Calculated density of states near the Fermi level and volume per atom for crystals of space group P4/mmm that contain platinum

The table below gives the density of states near the Fermi level and volume per atom for 17 crystals of space group P4/mmm that contain platinum. All numbers come from AM05 calculations run in VASP. Calculations of this kind do not show whether all of these crystals can be made. Some of them exist only on paper.

```
crystal	DOS within 0.2 eV of the Fermi level (states/eV per atom)	volume per atom (Å³)
Fe2Ni5Pt	0.8	11.246
TiNbAl2Pt4	0.8	14.950
MnFe2PdPt2	0.7	13.561
Ga2NiPt	0.5	13.240
Ga2PdPt	0.3	14.490
Mn2Pd5Pt	1.0	14.237
MnFe2NiPt2	0.9	12.815
TaAlPt2	0.6	14.982
Co2Ni5Pt	1.5	10.999
Mn2Ni5Pt	1.1	11.412
MnFe2CoPt2	0.7	12.837
InPt5As	0.2	16.070
Pt2SiGe	0.5	15.162
Al5PtW2	0.5	14.893
CoPt	1.1	12.834
TlPt5As	0.2	16.366
TaPtSi2	0.5	14.271
```

Most crystals with a larger volume per atom show a lower density of states near the Fermi level. This does not have to hold for every pair. One exception can be seen when TiNbAl2Pt4 is compared with Ga2NiPt. TiNbAl2Pt4 has the larger volume per atom, 14.950 Å³ against 13.240 Å³. But its density of states near the Fermi level is higher, 0.8 states/eV per atom against 0.5 states/eV per atom.

Mn2Pd5Pt and MnFe2CoPt2 also do not follow the tendency. Of the two, Mn2Pd5Pt has the larger volume per atom, 14.237 Å³ compared with 12.837 Å³. Its density of states near the Fermi level, however, is higher. It is 1.0 states/eV per atom for Mn2Pd5Pt and 0.7 states/eV per atom for MnFe2CoPt2. I split the table into two groups. The 5 crystals that contain nickel have a mean volume per atom of 11.942 Å³. For the rest, the mean is 14.554 Å³. The volume per atom ranges from 10.999 Å³ for Co2Ni5Pt to 16.366 Å³ for TlPt5As.